Here 20 crystals of space group Pm are compared by their longitudinal speed of sound, minimum optical phonon frequency and transverse speed of sound, each value calculated with PET-OMat-S as implemented in UPET.

```
crystal        longitudinal speed of sound (km/s)  min. optical phonon at Γ (cm⁻¹)  transverse speed of sound (km/s)
Pt8Si3Ge                                    3.789                               34                               1.6
Ni3Ag3Mo2                                   4.312                               65                               1.8
Ti2CoCu                                     5.131                              108                               1.9
Pt3IrSi2Ge2                                 4.458                               39                               2.3
Ga2In2SbAs3                                 4.033                               39                               2.3
Pd2PtWSi4                                   4.962                               80                               2.5
Ni2PdPtSi2Ge2                               4.936                               96                               2.5
NiPt4Mo2Si5                                 5.022                               49                               2.5
Co3PtGe4                                    4.931                               87                               2.6
Pd2PtRuSi4                                  5.228                               78                               2.6
PtRuSiGe                                    5.057                               74                               2.7
YScGa2N4                                    6.146                               98                               2.8
AlGa2In3P6                                  5.366                               54                               3.0
Ta2NbMoP4                                   5.733                              108                               3.2
HfNb2WSi4                                   5.890                              115                               3.2
FeNiP                                       6.457                               94                               3.3
Co3IrSi4                                    6.267                              132                               3.4
Hf3Ti2CrN6                                  6.449                               98                               3.7
ZrTi3Si3Ge                                  6.907                              138                               3.9
ScAlGa2N4                                   7.665                              130                               4.2
```

Reading down the column, ZrTi3Si3Ge has the highest minimum optical phonon frequency, 138 cm⁻¹, and Pt8Si3Ge the lowest, 34 cm⁻¹. As a rule, though not without exceptions, a higher longitudinal speed of sound goes together with a higher minimum optical phonon frequency in this table. Against the tendency, AlGa2In3P6 combines a higher longitudinal speed of sound than Ni2PdPtSi2Ge2 (5.366 km/s against 4.936 km/s) with a minimum optical phonon frequency that is lower (54 cm⁻¹ against 96 cm⁻¹). If only the 3 crystals that contain titanium are taken, the mean minimum optical phonon frequency is 115 cm⁻¹. Without them it is 81 cm⁻¹. Similar longitudinal speed of sound does not guarantee similar minimum optical phonon frequency, as Ni2PdPtSi2Ge2 (4.936 km/s, 96 cm⁻¹) and NiPt4Mo2Si5 (5.022 km/s, 49 cm⁻¹) show.